Calculated values of density of states near the Fermi level and work function for films with (100) faces

The following table holds the density of states near the Fermi level and work function of 8 films with (100) faces. Each value was obtained from an AM05 calculation in SIESTA 5.4.2. A separate relaxation with PBEsol supplied the crystal structures.

| crystal | crystal structure | film | DOS within 0.2 eV of the Fermi level (states/eV per atom) | work function (eV) |
|---|---|---|---|---|
| La3Sc(100) | Imm2 | 5.4 Å | 1.750 | 1.97 |
| LaMnSi(100) | P4/nmm | 8.0 Å | 0.979 | 2.47 |
| YRu2P2(100) | I4/mmm | 4.0 Å | 0.773 | 3.96 |
| WMoSi4(100) | C2/m | 7.8 Å | 0.555 | 4.36 |
| BaPtSi3(100) | I4mm | 4.4 Å | 0.520 | 3.19 |
| LuNi2B2C(100) | I4/mmm | 3.4 Å | 0.518 | 4.18 |
| PdPtGe2(100) | Pmn2_1 | 7.3 Å | 0.427 | 4.46 |
| NiPdSi2(100) | Pmn2_1 | 6.8 Å | 0.380 | 4.51 |

At 1.750 states/eV per atom, the density of states near the Fermi level of La3Sc(100) is the highest in the table. At the other end stands NiPdSi2(100), with 0.380 states/eV per atom. The work function and the density of states near the Fermi level broadly run in opposite directions. One exception is YRu2P2(100). Its work function of 3.96 eV exceeds the 3.19 eV of BaPtSi3(100), but its density of states near the Fermi level (0.773 states/eV per atom) is higher than that of BaPtSi3(100) (0.520 states/eV per atom).